Calculated distance to the site's neighbours and change in volume per atom of point defects in crystals that contain tellurium

We ran PBEsol calculations in VASP on 9 point defects in crystals that contain tellurium and collected their distance to the site's neighbours and change in volume per atom in the table below.

```
crystal      crystal structure                      defect  mean distance to neighbours (Å)  change in volume (%)
HgTe               zinc blende                      25% Sb                            2.989                  8.16
CdHgTeS                    R3m   I-doped, cell of 28 atoms                            3.120                  3.79
NaAuTe                P6_3/mmc  Pb-doped, cell of 24 atoms                            3.085                  2.53
GeSb2Te2Se2               R-3m  Br-doped, cell of 28 atoms                            3.140                  1.66
Sb2Te3                    Immm                    16.7% Bi                            3.142                  0.91
ZnTe               zinc blende  Bi-doped, cell of 32 atoms                            2.636                  0.29
PtTe                      R-3m  Ga-doped, cell of 28 atoms                            2.703                  0.07
Cd3TeSeS                  P3m1  Zn-doped, cell of 36 atoms                            2.480                 −1.23
InTe                    I4/mcm  Sb-doped, cell of 32 atoms                            3.395                 −2.04
```

We see no clear connection between the distance to the site's neighbours and the change in volume per atom in these crystals. The change in volume per atom ranges from −2.04 % for Sb-doped InTe up to 8.16 % for HgTe with 25% Sb.